# On the maximum shift of a host atom, maximum gap near the Fermi level and outward shift of the neighbours of nitrogen vacancies in crystals that contain nitrogen

For 19 nitrogen vacancies in crystals that contain nitrogen, the maximum shift of a host atom, maximum gap near the Fermi level and outward shift of the neighbours were calculated with PBE, using the unnamed plane-wave code. The results are collected in the following table.

```
crystal        crystal structure                                                     defect  max. shift of a host atom (Å)  max. gap near the Fermi level (eV)  mean outward shift of neighbours (Å)
Sc4AlInN6                   C2/m  N vacancy (next to 2 Al, 1 In and 3 Sc), cell of 23 atoms                          0.340                                 0.5                                  0.06
AlGa5In2N8                    Pm                  N vacancy (site 8 of 8), cell of 31 atoms                          0.271                                 0.8                                 -0.02
Zn2GeSnN4                     Pc                  N vacancy (site 1 of 4), cell of 31 atoms                          0.244                                 1.4                                  0.04
YGa9In2N12                    P1                N vacancy (site 12 of 12), cell of 23 atoms                          0.217                                 0.8                                 -0.05
ScAl3Ga2N6                  C2/m                  N vacancy (site 2 of 2), cell of 35 atoms                          0.203                                 1.7                                 -0.02
TaAlN2O                       Cc        N vacancy (next to 1 Al and 2 Ta), cell of 39 atoms                          0.200                                 1.6                                 -0.09
AlGa2N3                   P6_3mc        N vacancy (next to 3 Al and 1 Ga), cell of 47 atoms                          0.165                                 2.2                                 -0.03
YSc4N5                      C2/m         N vacancy (next to 4 Sc and 2 Y), cell of 49 atoms                          0.130                                 0.3                                  0.10
Si3Ge3N8                    Imm2                  N vacancy (site 4 of 4), cell of 27 atoms                          0.126                                 0.8                                  0.03
GaAlN2                      R-3m                                N vacancy, cell of 51 atoms                          0.113                                 1.8                                  0.03
Zr3N4                      Fd-3m                                N vacancy, cell of 27 atoms                          0.113                                 0.7                                  0.09
ZnAl6SiN8                     Pm                  N vacancy (site 5 of 6), cell of 31 atoms                          0.105                                 2.1                                  0.00
Sc4Al3InN8                  C2/m        N vacancy (next to 4 Al and 2 Sc), cell of 47 atoms                          0.102                                 0.6                                  0.08
Sc3InN4                     C2/m                 N vacancy (next to 6 Sc), cell of 31 atoms                          0.098                                 0.6                                  0.09
Ge3N4                     P6_3/m                  N vacancy (site 1 of 2), cell of 41 atoms                          0.093                                 1.3                                 -0.09
ScN                    rock salt                                N vacancy, cell of 31 atoms                          0.075                                 0.3                                  0.08
Sc8Al2GaInN12                P-1                  N vacancy (site 6 of 6), cell of 23 atoms                          0.069                                 0.3                                  0.06
SiGeSnN4                      Pm                  N vacancy (site 3 of 8), cell of 27 atoms                          0.065                                 1.2                                  0.02
AlN                  zinc blende                                N vacancy, cell of 53 atoms                          0.016                                 2.7                                  0.02
```

- Splitting the table into the 7 crystals that contain scandium and the rest gave mean values of the maximum gap near the Fermi level of 0.6 eV and 1.4 eV, respectively.
- As a tendency, the outward shift of the neighbours decreased across the table as the maximum gap near the Fermi level increased.
- An exception was found in the N vacancy in GaAlN2 and the N vacancy in YGa9In2N12. Although the maximum gap near the Fermi level was larger for the N vacancy in GaAlN2 (1.8 eV) than for the N vacancy in YGa9In2N12 (0.8 eV), the outward shift of the neighbours of the N vacancy in GaAlN2 was larger: 0.03 Å against -0.05 Å.
- A further exception was the N vacancy in AlN. Its maximum gap near the Fermi level (2.7 eV) was larger than that of the N vacancy in Ge3N4 (1.3 eV), yet its outward shift of the neighbours (0.02 Å) was larger than the -0.09 Å found for the N vacancy in Ge3N4.